**Results for crystals of space group P3m1 that contain nickel: formation energy and volume per atom**

Here the calculated formation energy and volume per atom are shown for 12 crystals of space group P3m1 that contain nickel. The values come from r2SCAN calculations carried out in the unnamed plane-wave code. The mean atomic mass in the table is not a result of the calculations. It follows directly from the chemical formula.

| crystal | formation energy (eV/atom) | mean atomic mass (u) | volume per atom (Å³) |
|---|---|---|---|
| Ni2CuPb | 0.2164 | 97 | 13.78 |
| FeNi2Ir3 | 0.1888 | 125 | 12.52 |
| NiCuRu2 | 0.1447 | 81 | 12.52 |
| CoNi2W2Si4 | 0.0006 | 73 | 13.88 |
| CoNiRuGe6 | −0.0503 | 73 | 15.55 |
| In3NiAg | −0.0908 | 102 | 19.84 |
| CaZn5CdNi5 | −0.1031 | 64 | 14.48 |
| NiCuSe2 | −0.1677 | 70 | 18.47 |
| NiCuSeS | −0.2230 | 58 | 17.02 |
| NiCuS2 | −0.2957 | 47 | 15.63 |
| Al3NiIrRu | −0.8451 | 72 | 12.83 |
| MgCd2NiO4 | −1.4488 | 46 | 13.79 |

- The two ends of the formation energy column are Ni2CuPb, whose value of 0.2164 eV/atom is the highest, and MgCd2NiO4, whose value of −1.4488 eV/atom is the lowest.
- In this table, a higher mean atomic mass mostly goes along with a higher formation energy.
- One exception is In3NiAg compared with NiCuRu2: its mean atomic mass is higher, 102 u against 81 u, but its formation energy of −0.0908 eV/atom is lower than the 0.1447 eV/atom of NiCuRu2.
- A similar mean atomic mass does not mean a similar formation energy here. The mean atomic mass is 73 u for CoNiRuGe6 and 72 u for Al3NiIrRu, while the formation energy is −0.0503 eV/atom and −0.8451 eV/atom.